Each of the 8 point defects in crystals that contain silicon below appears with its distance to the site's neighbours and change in volume per atom, computed with MACE-MPA-0 in MACE.

\begin{tabular}{lrrrr}
\hline
crystal & crystal structure & defect & mean distance to neighbours (Å) & change in volume (\%) \\
\hline
MgAl2InSi2 & Pmn2\_1 & Sb-doped, cell of 24 atoms & 3.0333 & 4.079 \\
Si3Ge11 & R3m & In-doped, cell of 42 atoms & 2.6082 & 1.532 \\
TiSi & Pnma & Al-doped, cell of 32 atoms & 2.6187 & 0.676 \\
Zr2Pt2SiGe & R3m & Au-doped, cell of 24 atoms & 2.7002 & 0.616 \\
FeRu2Si & Heusler & Pd-doped, cell of 32 atoms & 2.5912 & 0.323 \\
Si & diamond & Li-doped, cell of 32 atoms & 2.3695 & 0.322 \\
Si5Ge6Sn & C2 & Ga-doped, cell of 48 atoms & 2.4544 & -0.794 \\
Si2GeSnC2 & P3m1 & 25\% As & 2.0799 & -2.602 \\
\hline
\end{tabular}

There is a tendency for the distance to the site's neighbours to be larger where the change in volume per atom is larger. Compared with Au-doped Zr2Pt2SiGe, In-doped Si3Ge11 has the larger change in volume per atom (1.532 % against 0.616 %), but its distance to the site's neighbours, 2.6082 Å, is smaller than the 2.7002 Å of Au-doped Zr2Pt2SiGe. Taking only the 4 crystals that contain germanium, the mean change in volume per atom comes to -0.312 %. The remaining crystals give 1.350 %. At 4.079 %, the change in volume per atom of Sb-doped MgAl2InSi2 is the largest in the table, while Si2GeSnC2 with 25% As has the smallest, -2.602 %.